Crystals of space group P-43m that contain oxygen: maximum zone-centre phonon frequency without LO shift and lattice parameter a

Below are the maximum zone-centre phonon frequency without LO shift and lattice parameter a of 11 crystals of space group P-43m that contain oxygen. All values come from PBEsol calculations run in the unnamed plane-wave code.

```
crystal  max. phonon at Γ, no LO shift (cm⁻¹)   a (Å)
BeCu3O4                                721.65  4.2760
Cu4SO                                  603.11  4.5334
Cu4SeO                                 601.80  4.6660
Li4SO                                  712.91  4.6695
Be4Se3O                                645.86  4.8062
Au4SO                                  540.57  4.9385
Ag4SO                                  513.81  5.0016
Hf3GeO8                                731.88  5.0246
ZrHf3O8                                713.89  5.0705
Hf3SnO8                                708.94  5.0885
Be4Te3O                                553.02  5.1693
```

Among these crystals, Hf3GeO8 has the highest maximum zone-centre phonon frequency without LO shift (731.88 cm⁻¹) and Ag4SO the lowest (513.81 cm⁻¹). Across these crystals, lattice parameter a does not follow maximum zone-centre phonon frequency without LO shift in any obvious way. Averaged over the 3 crystals that contain hafnium, the maximum zone-centre phonon frequency without LO shift is 718.24 cm⁻¹, compared with 611.59 cm⁻¹ for all others. Going down the group in Cu4SO 603.11 cm⁻¹, Ag4SO 513.81 cm⁻¹, Au4SO 540.57 cm⁻¹, the maximum zone-centre phonon frequency without LO shift does not change in one direction only.